Formation energy and volume per atom of crystals that contain potassium

For 14 crystals that contain potassium, the table gives the formation energy and volume per atom as obtained from PBE+U calculations carried out with VASP. No calculation enters the mean atomic mass. It follows from the formula of each crystal.

```
crystal,structure,formation energy (eV/atom),mean atomic mass (u),volume per atom (Å³)
K2YV5O15,Cmmm,-2.469,29,11.91
KCrSi3O8,P-1,-2.939,23,13.16
KGdGeS4,P2_1,-1.534,57,26.72
K3CoNi2F9,P4/mmm,-2.669,31,13.65
K2MnC2O6,Fdd2,-2.086,23,16.35
K3V2NiO8,P-3m1,-2.104,29,15.58
CsK7Fe2O6,C2/m,-1.443,38,22.91
Rb3K3MnO4,P6_3mc,-1.380,45,21.50
Rb2K4Co2O5,P4_2/mnm,-1.431,40,20.99
KNi3F10,I-42m,-1.836,29,10.56
K3FePtO4,Cmcm,-1.440,48,18.60
K4Cr2NiO6,C2/m,-1.642,32,18.06
RbKCo2O4,P-1,-1.501,38,17.99
K2V2B2O7,P-31c,-2.538,24,15.72
```

The mean atomic mass and the volume per atom go roughly hand in hand: a higher mean atomic mass usually comes with a larger volume per atom. An exception is found in K2YV5O15 and K2MnC2O6, where the crystal with the higher mean atomic mass, K2YV5O15 (29 u against 23 u), has the smaller volume per atom, 11.91 Å³ against 16.35 Å³.

Taking the 4 crystals that contain nickel as one group and the rest as another, the mean volume per atom comes to 14.46 Å³ and 18.59 Å³. The volume per atom ranges from 10.56 Å³ for KNi3F10 to 26.72 Å³ for KGdGeS4.